### Table of surface energy and minimum direct gap for films with (100) faces that contain phosphorus

The table below gives the surface energy and minimum direct gap of 16 films with (100) faces that contain phosphorus, calculated with PBE in VASP 6.6.1.

```
crystal          crystal structure    film  surface energy (J/m²)  minimum direct gap (eV)
In3Sb2P(100)                 I-4m2   9.1 Å                    0.4                    0.467
Ga2In3As4P(100)               Imm2   4.2 Å                    0.4                    1.194
Ga5AsP4(100)                  Imm2   3.9 Å                    0.5                    1.854
AlIn4P5(100)                  Imm2   6.2 Å                    0.7                    0.940
Mg3PN(100)                    Pnma   5.9 Å                    0.9                    1.373
GaAlP2(100)                  P-4m2  17.5 Å                    0.8                    1.595
Al2GaP2N(100)                I-4m2   5.5 Å                    0.9                    0.510
AlGa2SbP2(100)               I-4m2   4.1 Å                    0.5                    0.936
Ga5As2P3(100)                I-4m2   7.9 Å                    0.7                    1.351
GaIn4As3P2(100)               Imm2   8.5 Å                    0.5                    0.894
BaZnPF(100)                 P4/nmm   4.2 Å                    0.6                    1.222
In5SbAs2P2(100)               Imm2   4.4 Å                    0.4                    1.611
GaInAsP(100)                Pmn2_1   8.3 Å                    0.5                    1.236
GaIn2AsP2(100)                Imm2   8.3 Å                    0.6                    1.232
Ga2AsP(100)                 Pmn2_1   5.9 Å                    0.6                    1.364
In5As2P3(100)                I-4m2   6.4 Å                    0.6                    0.946
```

The largest minimum direct gap in the table belongs to Ga5AsP4(100), at 1.854 eV, and the smallest to In3Sb2P(100), at 0.467 eV. Knowing the surface energy of a crystal here tells you little about its minimum direct gap.